For 8 films with (110) faces, the table gives the work function and density of states near the Fermi level as calculated with PBEsol in SIESTA 5.4.2. The crystal structures were relaxed beforehand with r2SCAN, a different method from the one used for these values.

| crystal | crystal structure | film | work function (eV) | DOS within 0.2 eV of the Fermi level (states/eV per atom) |
|---|---|---|---|---|
| YAg(110) | CsCl type | 10.1 Å | 2.83 | 0.82 |
| ZrTi2CN2(110) | I4mm | 6.6 Å | 2.89 | 0.29 |
| ZrTiCN(110) | P4/mmm | 9.0 Å | 3.07 | 0.27 |
| MgSc(110) | CsCl type | 10.1 Å | 3.16 | 1.48 |
| Ru2Mo(110) | C2/m | 10.5 Å | 3.93 | 1.01 |
| Ta8Au(110) | I4/mmm | 6.8 Å | 4.34 | 1.21 |
| Cr2In(110) | I4/mmm | 4.3 Å | 4.61 | 0.96 |
| PdPt2(110) | I4/mmm | 7.8 Å | 5.52 | 1.85 |

On the whole, the work function is larger where the density of states near the Fermi level is higher. MgSc(110) goes against this tendency. Its density of states near the Fermi level is higher than that of Cr2In(110) (1.48 states/eV per atom against 0.96 states/eV per atom), yet its work function, 3.16 eV, is smaller than the 4.61 eV of Cr2In(110). PdPt2(110) has the largest work function in the table, 5.52 eV, and YAg(110) the smallest, 2.83 eV.